# Table of band gaps for crystals of three elements

The band gaps in this table were calculated for 7 crystals of three elements with r2SCAN. The calculations were run in Quantum ESPRESSO. The crystal structures had been relaxed with PBE before these calculations. The mean atomic mass is included for comparison. It follows from the formula and was not calculated.

```
crystal   structure  band gap (eV)  mean atomic mass (u)
ZrTiO4       I4_1md           2.82                 33.85
NaHO         P4/nmm           3.38                 13.33
LiNbO2     P6_3/mmc           1.82                 32.96
TaNbC2           C2           0.00                 74.47
HfTa2C3        C2/m           0.00                 96.07
Mg2SiO4       P-3m1           3.69                 20.10
Ni3PdSi4         Pm           0.00                 49.35
```

- Taken as a whole, the table shows a tendency for the mean atomic mass to be lower in crystals whose band gap is larger.
- ZrTiO4 goes against this trend. Its band gap is larger than that of LiNbO2, 2.82 eV against 1.82 eV. Yet its mean atomic mass is higher, 33.85 u against 32.96 u.
- Averaged over the 4 crystals that contain oxygen, the band gap is 2.93 eV, compared with 0.00 eV for the rest.